# Calculated values for crystals that contain vanadium, formation energy and mean nearest-neighbour distance

Using PBE in VASP, we computed the formation energy and mean nearest-neighbour distance of 8 crystals that contain vanadium. The table summarizes what came out.

| crystal | structure | formation energy (eV/atom) | mean nearest-neighbour distance (Å) |
|---|---|---|---|
| Nb2VCN2 | P-3m1 | -0.85 | 2.15 |
| HfTaV4 | R-3m | -0.03 | 2.67 |
| Nb2VSbO10 | Pm | -2.17 | 1.87 |
| V8Al2C3N3 | P3m1 | -0.75 | 2.11 |
| YNb2V4Sn6 | C222 | -0.24 | 2.85 |
| VInCd2As4 | I-4 | -0.04 | 2.49 |
| VGe2Sn | Pmm2 | 0.47 | 2.60 |
| SrCaV2O6 | P4/mmm | -2.75 | 2.07 |

The table shows a positive tendency between formation energy and mean nearest-neighbour distance. A higher formation energy mostly comes with a larger mean nearest-neighbour distance. When VGe2Sn and YNb2V4Sn6 are compared, the tendency is reversed: VGe2Sn has the higher formation energy, 0.47 eV/atom against -0.24 eV/atom, yet its mean nearest-neighbour distance is smaller, 2.60 Å against 2.85 Å. The highest formation energy in the table belongs to VGe2Sn, and the lowest formation energy belongs to SrCaV2O6. These results do not establish that each crystal can be made. Some of them exist only as calculated structures.